Set: 11 crystals that contain carbon. Quantities: volume per atom and density. Source: r2SCAN calculations in VASP. Mean atomic mass is a property of the formula, not an output of the calculations.

```
crystal              volume per atom (Å³)  mean atomic mass (u)  density (g/cm³)
GeSnC14 (P-4m2)                     7.665                  22.5            4.868
Si2C3 (R3m)                         9.357                  18.4            3.273
TiTaVC3 (I4mm)                     10.175                  52.6            8.589
Ca3CdC4O12 (P-1)                   12.347                  23.6            3.179
TiC (zinc blende)                  13.171                  29.9            3.775
Sc2MnAlC (P4/mmm)                  15.293                  36.8            3.993
HfC (zinc blende)                  15.824                  95.3            9.996
LaCN2Cl (P2_1/m)                   16.032                  42.9            4.441
Si4GeC (P3m1)                      17.216                  32.8            3.167
SrNb2C2 (P2/m)                     17.600                  59.5            5.613
Sr3Zr3In2C2 (P-4m2)                23.884                  79.0            5.494
```

A higher mean atomic mass usually goes with a higher density in this table. Si4GeC goes against this. Its mean atomic mass is higher than that of GeSnC14 (32.8 u against 22.5 u). Yet its density is lower (3.167 g/cm³ against 4.868 g/cm³). Si4GeC is less dense than GeSnC14, although its atoms are heavier. The reason is volume. The volume per atom of Si4GeC is 17.216 Å³. For GeSnC14 it is 7.665 Å³. Density is mass over volume per atom.